For 18 crystals of three elements, we calculated the density, volume per atom and formation energy. The calculations used PBE and were carried out in GPAW. The mean atomic mass is not a computed result. It follows directly from each formula.

| crystal | structure | mean atomic mass (u) | density (g/cm³) | volume per atom (Å³) | formation energy (eV/atom) |
|---|---|---|---|---|---|
| NiPtRu2 | P2/m | 113.98 | 13.90 | 13.615 | 0.12 |
| Hf4CuAu | C2/m | 162.41 | 13.57 | 19.879 | -0.30 |
| Mn3Au3Sn2 | Amm2 | 124.14 | 11.21 | 18.395 | 0.12 |
| AlCo6W | P-6m2 | 70.55 | 10.14 | 11.554 | -0.10 |
| ZrHf3O8 | P-42m | 62.89 | 9.20 | 11.352 | -3.42 |
| TaNbC2 | R3m | 74.47 | 8.76 | 14.110 | -0.09 |
| HfTiO4 | R-3m | 48.39 | 7.84 | 10.244 | -3.03 |
| Y2ZnCu | Heusler | 76.68 | 5.80 | 21.973 | -0.30 |
| Nb3MoSi8 | P2/m | 49.95 | 5.71 | 14.520 | -0.46 |
| In5SbAs4 | Cm | 99.55 | 5.39 | 30.651 | -0.22 |
| CsAuBr3 | I4/mmm | 113.92 | 5.09 | 37.172 | -1.00 |
| Sc3InO6 | R3 | 34.57 | 4.71 | 12.196 | -3.01 |
| Ca2InGe | Fmmm | 66.90 | 4.26 | 26.080 | -0.51 |
| Ca3SiGe5 | R3 | 56.83 | 4.03 | 23.409 | -0.44 |
| Si5Ge5C2 | P3m1 | 43.97 | 3.96 | 18.424 | 0.35 |
| MgRuP2 | R3m | 46.83 | 3.73 | 20.847 | -0.12 |
| Ge2SnO6 | C222 | 40.00 | 3.51 | 18.927 | -1.42 |
| MgB2C2 | P-3m1 | 13.99 | 3.11 | 7.466 | -0.01 |

NiPtRu2 has the highest density in the table. The lowest belongs to MgB2C2. Crystals with a higher density tend to have a higher mean atomic mass as well. Compare ZrHf3O8 with CsAuBr3. The density is 9.20 g/cm³ for ZrHf3O8 and 5.09 g/cm³ for CsAuBr3. The mean atomic mass is 62.89 u for ZrHf3O8 and 113.92 u for CsAuBr3. So ZrHf3O8 has the higher density but the lower mean atomic mass. One might expect CsAuBr3 to be denser, since its atoms weigh more. It is not. Its atoms occupy 37.172 Å³ each, compared with 11.352 Å³ in ZrHf3O8. That larger volume is the whole explanation. A similar case involves HfTiO4 and Ca2InGe. Here HfTiO4 has the higher density of the two, 7.84 g/cm³ compared with 4.26 g/cm³. But its mean atomic mass, 48.39 u, is lower than the 66.90 u found for Ca2InGe. Why is Ca2InGe less dense than HfTiO4 despite its heavier atoms? The answer lies in volume. An atom of Ca2InGe takes up 26.080 Å³ on average. An atom of HfTiO4 takes up 10.244 Å³, and that difference outweighs the mass.